## Values of work function and density of states near the Fermi level in films that contain germanium

The work function and density of states near the Fermi level in this table rest on calculations with r2SCAN in VASP and cover 6 films that contain germanium. A separate method, PBEsol, supplies the relaxed crystal structures used here.

<table>
<tr><th>crystal</th><th>crystal structure</th><th>film</th><th>work function (eV)</th><th>DOS within 0.2 eV of the Fermi level (states/eV per atom)</th></tr>
<tr><td>Pd2SiGe(100)</td><td>Pmn2_1</td><td>6.9 Å</td><td>4.5</td><td>0.335</td></tr>
<tr><td>GeSb2Te4(10-11)</td><td>R-3m</td><td>7.3 Å</td><td>4.6</td><td>0.465</td></tr>
<tr><td>TiVSi2Ge2(100)</td><td>C2</td><td>4.2 Å</td><td>4.4</td><td>0.496</td></tr>
<tr><td>TiGe2(010)</td><td>Immm</td><td>7.0 Å</td><td>4.3</td><td>0.552</td></tr>
<tr><td>Ta3Si2Ge4(001)</td><td>C2</td><td>13.4 Å</td><td>4.3</td><td>0.596</td></tr>
<tr><td>TaGe2(0001)</td><td>P6_222</td><td>11.2 Å</td><td>4.4</td><td>0.663</td></tr>
</table>

The table shows a tendency for the work function to be smaller when the density of states near the Fermi level is higher. One exception involves TaGe2(0001) and TiGe2(010). The density of states near the Fermi level of TaGe2(0001) (0.663 states/eV per atom) exceeds that of TiGe2(010) (0.552 states/eV per atom), while its work function (4.4 eV) is larger than that of TiGe2(010) (4.3 eV).